For 10 crystals of space group I-42d, minimum direct gaps were computed with SCAN, using VASP, and are collected below. No relaxation was part of these runs. The structures had already been relaxed with PBEsol. The mean atomic mass is not a calculated result but follows directly from the formula.

| crystal | minimum direct gap (eV) | mean atomic mass (u) |
|---|---|---|
| GaAgO2 | 0.30 | 52 |
| GaCuSe2 | 0.40 | 73 |
| In2AsP | 0.47 | 84 |
| CuPN2 | 2.32 | 31 |
| La2PbS4 | 2.62 | 88 |
| ScInN2 | 2.71 | 47 |
| ZnBeO2 | 3.32 | 27 |
| MgSiN2 | 4.25 | 20 |
| LiPN2 | 5.14 | 16 |
| NaPN2 | 5.36 | 20 |

Sorting by minimum direct gap roughly reverses the order by mean atomic mass, with a larger minimum direct gap usually meaning a lower mean atomic mass. Not every pair follows the tendency. The minimum direct gap of La2PbS4 is larger than that of GaAgO2 (2.62 eV versus 0.30 eV), while its mean atomic mass of 88 u is higher than the 52 u of GaAgO2. Of all entries, NaPN2 comes out with the largest minimum direct gap (5.36 eV) and GaAgO2 with the smallest minimum direct gap (0.30 eV).